## Mean nearest-neighbour distance, formation energy and density of crystals that contain nickel

For 7 crystals that contain nickel, the mean nearest-neighbour distance, formation energy and density were calculated with r2SCAN, using VASP, and are listed in the table. The mean atomic mass comes from the formula of each crystal rather than from the calculations.

| crystal | structure | mean atomic mass (u) | mean nearest-neighbour distance (Å) | formation energy (eV/atom) | density (g/cm³) |
|---|---|---|---|---|---|
| Ni8W | I4/mmm | 72.6 | 2.4795 | -0.0140 | 11.00 |
| In6Ni | P4/mmm | 106.8 | 2.8195 | -0.0275 | 7.55 |
| NiIrGe | Amm2 | 107.8 | 2.3599 | -0.1386 | 13.37 |
| ZnNiS4 | P2_1/c | 42.1 | 2.1723 | -0.3981 | 4.35 |
| Ni4Si3Ge | P2_1 | 49.0 | 2.2788 | -0.4203 | 6.64 |
| Al3NiCuRh | Cmcm | 51.0 | 2.4633 | -0.5182 | 6.54 |
| Ta2NiO6 | P4_2/mnm | 57.4 | 1.9899 | -2.7210 | 8.42 |

As a rule, the density is higher where the mean atomic mass is higher, though the trend is not strict. For In6Ni and Ni8W, the relation is reversed. The mean atomic mass of In6Ni is higher (106.8 u against 72.6 u), but its density is lower (7.55 g/cm³ against 11.00 g/cm³). Even with heavier atoms, In6Ni ends up less dense than Ni8W. Each atom of In6Ni occupies 23.49 Å³, while each atom of Ni8W occupies 10.96 Å³, and density is mean atomic mass over volume per atom. The highest density in the table belongs to NiIrGe, at 13.37 g/cm³, and the lowest to ZnNiS4, at 4.35 g/cm³.